# Table of mean nearest-neighbour distance and maximum atomic spin moment for crystals of three elements

All values in the following table come from PBEsol calculations in VASP and give the mean nearest-neighbour distance and maximum atomic spin moment of 14 crystals of three elements.

| crystal | structure | mean nearest-neighbour distance (Å) | max. spin moment of an atom (μB) |
|---|---|---|---|
| Eu2TeS | P4/mmm | 3.0427 | 6.6 |
| Nd2SO2 | P-3m1 | 2.4455 | 2.8 |
| CrFeSb2 | P-3m1 | 2.5896 | 2.6 |
| MnAl4Ni3 | P4/mmm | 2.4843 | 2.0 |
| CoNiPt4 | P4/nmm | 2.5948 | 2.0 |
| CrNiAs2 | P-3m1 | 2.4151 | 1.9 |
| Al2CoNi | P3m1 | 2.4165 | 1.8 |
| CrMoC2 | P4/mmm | 2.0985 | 1.7 |
| Ni3TeO6 | R3 | 1.9872 | 1.5 |
| FeCoSn2 | P2_1 | 2.5700 | 1.4 |
| FeCuSi2 | Pmn2_1 | 2.2864 | 0.9 |
| ZrRu2N3 | I4/mmm | 2.0858 | 0.5 |
| SrNiO2 | Cmcm | 2.0154 | 0.3 |
| MgCu4O5 | P6_3mc | 1.9252 | 0.1 |

Of all the crystals in the table, Eu2TeS has the largest mean nearest-neighbour distance at 3.0427 Å, while MgCu4O5 has the smallest at 1.9252 Å. The mean nearest-neighbour distance and the maximum atomic spin moment broadly move together here, with a larger mean nearest-neighbour distance typically paired with a larger maximum atomic spin moment. FeCoSn2 and CrNiAs2 break the pattern: FeCoSn2 has the larger mean nearest-neighbour distance of the two (2.5700 Å versus 2.4151 Å), and still its maximum atomic spin moment (1.4 μB) is smaller than that of CrNiAs2 (1.9 μB).